Calculations with PBE in SIESTA gave the volume per atom and formation energy shown here. The set covers 7 crystals of space group R3m that contain platinum.

| crystal | volume per atom (Å³) | formation energy (eV/atom) |
|---|---|---|
| Lu2GaPt8Sb | 18.3 | -0.6774 |
| Sc2GaPt8Sb | 18.0 | -0.5915 |
| Pt4Si3Ge | 15.7 | -0.4317 |
| Al2Cu4Pt | 13.6 | -0.0726 |
| Cu3AgPt | 14.1 | 0.0077 |
| AgPtRh3 | 15.1 | 0.1017 |
| AgPtRu3 | 15.0 | 0.2294 |

Top of the range in formation energy: AgPtRu3, 0.2294 eV/atom. Bottom: Lu2GaPt8Sb, -0.6774 eV/atom. A larger volume per atom usually goes with a lower formation energy in this table.

Compare AgPtRh3 and Al2Cu4Pt. AgPtRh3 has the larger volume per atom, 15.1 Å³ against 13.6 Å³. Its formation energy, 0.1017 eV/atom, is still higher than the -0.0726 eV/atom of Al2Cu4Pt. Split the table by whether the crystals contain silver. The 3 that do have a mean formation energy of 0.1129 eV/atom. The others have -0.4433 eV/atom.